The table lists density and mean nearest-neighbour distance for 10 crystals that contain silicon, calculated with PET-OMat-S in UPET. Only the mean atomic mass is not a calculated quantity, as it is set by the formula.

```
crystal,structure,density (g/cm³),mean nearest-neighbour distance (Å),mean atomic mass (u)
TiSiN2O,P2_1,2.81,1.7191,24.0
Co3RuSi3Ge,R3,7.59,2.3438,54.3
Si5Ge,P-3m1,2.82,2.3782,35.5
Ru5Si3,Pbam,9.31,2.4350,73.7
Si2Ge5Sn,P3m1,4.59,2.4711,67.3
TiVSi4,P2_1/m,4.26,2.4775,35.2
TiIrSi4,R-3m,6.14,2.4982,58.7
SiGe3Sn2,Imm2,4.91,2.5574,80.6
V3Si,P6_3/mmc,5.69,2.5881,45.2
TiWSi2,Imm2,8.09,2.5968,72.0
```

The density spans from 2.81 g/cm³ for TiSiN2O to 9.31 g/cm³ for Ru5Si3. Broadly, a crystal with a higher mean atomic mass also has a higher density. An exception: SiGe3Sn2 has the higher mean atomic mass (80.6 u against 54.3 u for Co3RuSi3Ge) but a lower density (4.91 g/cm³ against 7.59 g/cm³). Although the atoms of SiGe3Sn2 are heavier, SiGe3Sn2 is the less dense of the two. Its volume per atom, 27.229 Å³, exceeds that of Co3RuSi3Ge, 11.885 Å³, and this accounts for the difference.